**A look at mean nearest-neighbour distance, linear thermal expansion coefficient at 300 K, Debye temperature and Young's modulus in crystals of the CsCl type**

For 12 crystals of the CsCl type, the mean nearest-neighbour distance, linear thermal expansion coefficient at 300 K, Debye temperature and Young's modulus listed here come from calculations with PBEsol, carried out in Quantum ESPRESSO 7.5.

| crystal | mean nearest-neighbour distance (Å) | linear thermal expansion at 300 K (×10⁻⁶/K) | elastic Debye temperature (K) | Young's modulus (GPa) |
|---|---|---|---|---|
| LaHg | 3.32 | 12.7 | 143 | 46.0 |
| BaLi | 3.75 | 20.8 | 150 | 17.6 |
| SrCd | 3.44 | 21.8 | 192 | 44.3 |
| CaPd | 3.00 | 17.9 | 231 | 57.0 |
| TaMo | 2.76 | 5.6 | 332 | 239.4 |
| HfBe | 2.68 | 7.4 | 356 | 184.9 |
| ScRu | 2.74 | 8.9 | 366 | 154.3 |
| ScNi | 2.70 | 11.7 | 402 | 133.1 |
| WMo | 2.72 | 4.6 | 414 | 375.0 |
| GaCo | 2.46 | 11.6 | 422 | 202.1 |
| LiMg | 2.95 | 30.6 | 440 | 42.1 |
| BeCu | 2.30 | 13.1 | 544 | 197.9 |

Of all the crystals listed, LiMg has the largest linear thermal expansion coefficient at 300 K, namely 30.6 ×10⁻⁶/K, and WMo the smallest, namely 4.6 ×10⁻⁶/K. As a rule, crystals with a higher Young's modulus here have a smaller linear thermal expansion coefficient at 300 K, though the pattern is not without exceptions. GaCo and HfBe go against the tendency: GaCo has the higher Young's modulus of the two (202.1 GPa against 184.9 GPa), while its linear thermal expansion coefficient at 300 K is larger (11.6 ×10⁻⁶/K against 7.4 ×10⁻⁶/K).